For 11 point defects in crystals that contain sulfur, the change in volume per atom and distance to the site's neighbours given below were calculated with LDA using CP2K 2026.2.

| crystal | crystal structure | defect | change in volume (%) | mean distance to neighbours (Å) |
|---|---|---|---|---|
| NiS | NiAs type | 16.7% P, −1.5% biaxial strain in the (0001) plane | 0.7 | 2.2258 |
| Ge2TeS | Pm | 25% P | -1.5 | 2.4403 |
| Mo4Te3SeS4 | P3m1 | 8.33% Cl | 0.0 | 2.4913 |
| CdAg2SnSeS3 | Cm | Hg-doped, cell of 32 atoms | 1.4 | 2.5637 |
| Zr2SeS3 | P3m1 | 8.33% As | -0.5 | 2.6329 |
| Mg2Zn2SeS3 | P3m1 | 16.7% Sb, +1.6% biaxial strain in the (0001) plane | 4.0 | 2.6740 |
| Mo4Te6SeS | Pm | 16.7% Sb | -2.4 | 2.7154 |
| GeSnSeS | R3m | 25% P | -4.2 | 2.7210 |
| Sn2TeS | R-3m | Cu-doped, cell of 28 atoms | -1.8 | 2.7415 |
| Mo2SeS3 | P3m1 | 16.7% Sb | 3.7 | 2.8589 |
| Sn2SeS3 | P3m1 | 16.7% I | 6.3 | 3.0630 |

The table shows no clear relation between the change in volume per atom and the distance to the site's neighbours.